## Point defects in crystals that contain tin: change in volume per atom and distance to the site's neighbours

The following 11 point defects in crystals that contain tin were calculated with PBEsol, using VASP. For each crystal the table shows the change in volume per atom and distance to the site's neighbours.

| crystal | crystal structure | defect | change in volume (%) | mean distance to neighbours (Å) |
|---|---|---|---|---|
| ZnSnO3 | R-3 | 25% In | 4.558 | 2.22 |
| SnC | zinc blende | 25% B | 3.580 | 2.22 |
| MgSnN2 | P3m1 | 5.56% O | 0.810 | 2.19 |
| Ge11Sn5 | P3m1 | 6.67% Bi | 0.779 | 2.73 |
| ZnAg2SnO4 | P-3m1 | 12.5% Mg | 0.378 | 1.97 |
| MnNi2Sn | Heusler | 12.5% In | -0.004 | 2.60 |
| Si5SnC6 | P31m | N-doped, cell of 36 atoms | -0.246 | 1.95 |
| SiGe5Sn2 | P3m1 | 5% Ga | -0.374 | 2.51 |
| Si5Ge2Sn3 | R3m | 20% P | -0.388 | 2.41 |
| SnS2 | I4_1/amd | Be-doped, cell of 24 atoms | -0.586 | 2.41 |
| Si5SnN8 | Pm | O-doped, cell of 28 atoms | -0.792 | 1.66 |

We see no clear trend connecting the distance to the site's neighbours to the change in volume per atom here. If we separate out the 3 crystals that contain germanium, their mean distance to the site's neighbours comes to 2.55 Å, against 2.15 Å for the rest.